The volume per atom, density and minimum direct gap shown in the table for 14 crystals that contain carbon are not measured but computed, using HSE06 as implemented in VASP.

| crystal | structure | volume per atom (Å³) | density (g/cm³) | minimum direct gap (eV) |
|---|---|---|---|---|
| Cd2HgC3N6 | C2/m | 13.68 | 5.517 | 2.7 |
| CdCN2 | R-3m | 13.42 | 4.715 | 3.7 |
| GeSiC2 | P3m1 | 11.04 | 4.689 | 4.3 |
| ZnCN2 | R-3m | 10.81 | 4.048 | 4.7 |
| Ca2HgC3N6 | C2/m | 14.48 | 3.830 | 3.0 |
| GeCO4 | I-4 | 11.12 | 3.700 | 7.5 |
| Sc2SeC | R3m | 21.25 | 3.534 | 1.5 |
| SiC | zinc blende | 10.26 | 3.243 | 5.8 |
| Al4SeC2S | I-4 | 15.76 | 3.200 | 2.3 |
| Al4C3 | R-3m | 11.41 | 2.993 | 2.9 |
| Na2CO3 | P6_3/mcm | 10.98 | 2.673 | 6.8 |
| Li2CO3 | P6_3/mcm | 8.09 | 2.528 | 6.3 |
| Si7C | Pmm2 | 17.21 | 2.516 | 0.3 |
| SiC2N4 | Pn-3m | 20.87 | 1.229 | 5.6 |

If we order the crystals by volume per atom, we see that those with a larger volume per atom mostly have a smaller minimum direct gap, though not in every case. A counterexample is provided by SiC2N4, whose volume per atom of 20.87 Å³ is larger than the 11.41 Å³ of Al4C3, while its minimum direct gap (5.6 eV) is nevertheless larger than the 2.9 eV of Al4C3. Sc2SeC stands out with a volume per atom of 21.25 Å³, the largest in the table, while the volume per atom of Li2CO3, at 8.09 Å³, is the smallest. A mean volume per atom of 10.06 Å³ is found for the 3 crystals that contain oxygen, against 14.56 Å³ for all the rest.